Each of the 10 crystals of two elements in this table has its band gap, volume per atom and density given, calculated with r2SCAN+D4 in VASP.

| crystal | structure | band gap (eV) | volume per atom (Å³) | density (g/cm³) |
|---|---|---|---|---|
| InN | WC type | 0.000 | 13.02 | 8.214 |
| GaS | rock salt | 0.000 | 17.48 | 4.835 |
| GaBi | zinc blende | 0.000 | 31.63 | 7.316 |
| GaTe | R3m | 0.677 | 30.64 | 5.346 |
| InTe | P-6m2 | 0.765 | 36.30 | 5.545 |
| MgTe | R-3m | 2.597 | 33.41 | 3.775 |
| B6As | R-3m | 2.891 | 9.16 | 3.621 |
| Si3N4 | Fd-3m | 4.056 | 8.20 | 4.060 |
| BeBr2 | Ibam | 5.993 | 26.84 | 3.482 |
| LiCl | zinc blende | 6.759 | 20.16 | 1.746 |

The density ranges from 1.746 g/cm³ for LiCl up to 8.214 g/cm³ for InN. Crystals with a larger band gap mostly have a lower density. InTe and GaS go against this. InTe has the larger band gap, 0.765 eV to 0.000 eV, while its density of 5.545 g/cm³ is higher than the 4.835 g/cm³ of GaS.